Films with (0001) faces: minimum direct gap and ionisation energy

The table lists minimum direct gap and ionisation energy for 7 films with (0001) faces, calculated with PW91 in GPAW. The calculations used structures previously relaxed with PBEsol.

```
crystal	crystal structure	film	minimum direct gap (eV)	ionisation energy (eV)
SiO2(0001)	P3_221	5.5 Å	3.68	8.294
LiNbO3(0001)	R-3	18.9 Å	3.82	6.856
AlGaO3(0001)	R-3	17.7 Å	3.84	6.656
In2O3(0001)	R-3c	9.7 Å	1.47	6.586
GaInO3(0001)	R-3	18.8 Å	1.77	6.303
Ge3N4(0001)	P6_3/m	7.7 Å	0.85	5.988
Si3N4(0001)	P6_3/m	4.4 Å	1.42	5.883
```

Where the ionisation energy is higher, the minimum direct gap is mostly larger as well. Against the trend, SiO2(0001), although its ionisation energy (8.294 eV) is higher than that of AlGaO3(0001) (6.656 eV), has a minimum direct gap of 3.68 eV, which is smaller than the 3.84 eV of AlGaO3(0001). Although AlGaO3(0001) and In2O3(0001) are close in ionisation energy, at 6.656 eV and 6.586 eV, they differ clearly in minimum direct gap, at 3.84 eV and 1.47 eV.